### Table of band gaps for crystals with the zinc-blende structure

Here 6 crystals with the zinc-blende structure are listed with band gaps. These values were calculated in Elk with RPBE+SOC. The structures used here come from an earlier relaxation with PBEsol. Mean atomic masses come from the chemical formula alone.

| crystal | mean atomic mass (u) | band gap (eV) |
|---|---|---|
| SiGe | 50 | 0.6 |
| ZrC | 52 | 0.4 |
| SnC | 65 | 0.8 |
| HfC | 95 | 0.2 |
| GeSn | 96 | 0.0 |
| TaGe | 127 | 0.0 |

The mean atomic mass and the band gap tend to move in opposite directions in this table. The tendency fails for SnC and SiGe. The mean atomic mass is 65 u for SnC and 50 u for SiGe. The band gap is 0.8 eV for SnC and 0.6 eV for SiGe, so that of SnC is larger.